The table lists effective hole mass, band gap and effective electron mass for 7 crystals with the rock-salt structure, calculated with PBE+SOC in Elk 10.4.9. The structures used here are r2SCAN relaxations.

```
crystal  hole mass (mₑ)  band gap (eV)  electron mass (mₑ)
InCl               0.34            1.4                0.30
TlCl               0.47            2.3                0.35
KI                 0.95            3.6                0.33
BaO                1.02            2.1                0.51
NaCl               1.29            5.2                0.40
KBr                1.30            4.3                0.38
KCl                1.70            5.2                0.45
```

Effective electron mass ranges from 0.30 mₑ for InCl to 0.51 mₑ for BaO. Crystals with a larger effective hole mass mostly have a larger effective electron mass as well. The trend fails for KBr against BaO. Effective hole mass: 1.30 mₑ and 1.02 mₑ. Effective electron mass: 0.38 mₑ and 0.51 mₑ. So KBr has the larger effective hole mass, yet its effective electron mass is smaller. Going down the group, the effective electron mass decreases at every step: KCl 0.45 mₑ, KBr 0.38 mₑ, KI 0.33 mₑ.